Entries: 12 crystals that contain potassium. For each, maximum atomic spin moment and band gap as calculated with PBE (GPAW 26.7.0). Relaxation was done separately, with PBEsol. Band gaps calculated with PBE are usually smaller than measured ones. Calculations like these say nothing about whether each crystal can actually be made. Some of them exist only on paper.

<table>
<tr><th>crystal</th><th>structure</th><th>max. spin moment of an atom (μB)</th><th>band gap (eV)</th></tr>
<tr><td>K2MnF4</td><td>I4/mmm</td><td>4.387</td><td>2.07</td></tr>
<tr><td>KMnAuS2</td><td>I-4m2</td><td>4.059</td><td>0.24</td></tr>
<tr><td>KMnCuS2</td><td>I-4m2</td><td>3.961</td><td>0.22</td></tr>
<tr><td>KHf2FeO6</td><td>Amm2</td><td>3.848</td><td>0.53</td></tr>
<tr><td>K3CoF6</td><td>Fm-3m</td><td>3.115</td><td>0.00</td></tr>
<tr><td>KFeTe2</td><td>C2/c</td><td>2.663</td><td>0.15</td></tr>
<tr><td>KFeS2</td><td>C2/c</td><td>2.497</td><td>0.44</td></tr>
<tr><td>K3MoF6</td><td>Fm-3m</td><td>2.454</td><td>1.47</td></tr>
<tr><td>K2MoCl6</td><td>Fm-3m</td><td>1.587</td><td>0.00</td></tr>
<tr><td>K2OsBr2Cl4</td><td>Imm2</td><td>1.313</td><td>0.00</td></tr>
<tr><td>KVCuN2</td><td>P-4m2</td><td>0.842</td><td>0.00</td></tr>
<tr><td>RbKCu2Br3Cl3</td><td>Cm</td><td>0.056</td><td>0.00</td></tr>
</table>

In most rows a larger band gap goes with a larger maximum atomic spin moment. K3MoF6 and KMnCuS2 go against the trend. Band gap: 1.47 eV and 0.22 eV. Maximum atomic spin moment: 2.454 μB and 3.961 μB, so the maximum atomic spin moment of K3MoF6 is smaller. Mean band gap: 1.18 eV for the 3 crystals that contain fluorine, 0.18 eV for the others.